# Calculated density of states near the Fermi level and work function of films with (010) faces

Listed here are 16 films with (010) faces with their density of states near the Fermi level and work function. The values come from calculations with r2SCAN, run in VASP. The crystal structures had been relaxed with PBEsol before these calculations.

```
crystal          crystal structure                    film  DOS within 0.2 eV of the Fermi level (states/eV per atom)  work function (eV)
Hf2TiC3(010)                  Immm                   6.8 Å                                                       0.16               4.017
Zr2Ti2NbN5(010)               Immm                   8.8 Å                                                       0.38               2.398
NiCu5(010)                    C2/m                  15.1 Å                                                       0.43               4.388
PdSi(010)                     Pnma                   3.4 Å                                                       0.43               4.615
ZrTi2N3(010)                  Immm                   8.7 Å                                                       0.45               2.441
CoTe2(010)                       –  9 Å, Te at the surface                                                       0.56               4.891
ZrRuSi2(010)                Pmc2_1                  14.1 Å                                                       0.58               2.999
IrTe2(010)                    C2/m                   4.0 Å                                                       0.58               4.482
CoNiB2(010)                   Amm2                   5.7 Å                                                       0.62               4.958
TiIrSi2(010)                P2_1/m                   6.0 Å                                                       0.62               4.686
Zr5HfN6(010)                  C2/m                   4.8 Å                                                       0.64               3.028
Fe3Co(010)                    Immm                   5.9 Å                                                       0.64               4.905
ReWMo(010)                       –  9 Å, Re at the surface                                                       0.84               4.927
NbMo2(010)                    Fmmm                   4.5 Å                                                       0.99               4.486
NaO2(010)                        –   8 Å, O at the surface                                                       1.02               5.048
PtIr(010)                     Pmmn                   7.7 Å                                                       1.28               5.629
```

The work function and the density of states near the Fermi level mostly rise together in this table. Against the trend, CoTe2(010) combines a larger work function than Zr5HfN6(010) (4.891 eV versus 3.028 eV) with a lower density of states near the Fermi level (0.56 states/eV per atom versus 0.64 states/eV per atom). Of the crystals listed, PtIr(010) has the highest density of states near the Fermi level, 1.28 states/eV per atom, and Hf2TiC3(010) the lowest, 0.16 states/eV per atom.